I ran TPSS calculations in VASP for 8 crystals that contain zinc, and the table gives the band gaps that came out of them. The crystal structures used here had already been relaxed with PBEsol. The mean atomic mass is given by the formula and does not depend on the calculations.

```
crystal    structure  band gap (eV)  mean atomic mass (u)
Sc2ZnGeN4      P-6m2            0.1                    35
CaZn2N2        P-3m1            0.7                    40
CaZn2P2        P-3m1            0.9                    47
ZnPbB4          Pmmm            0.0                    53
CaZn2As2       P-3m1            0.6                    64
CaZn2Sb2       P-3m1            0.0                    83
SrZnAsI         Pmm2            1.1                    89
Sc2ZnPb       P4/mmm            0.0                    91
```

The mean atomic mass and the band gap do not appear to be related in any clear way here.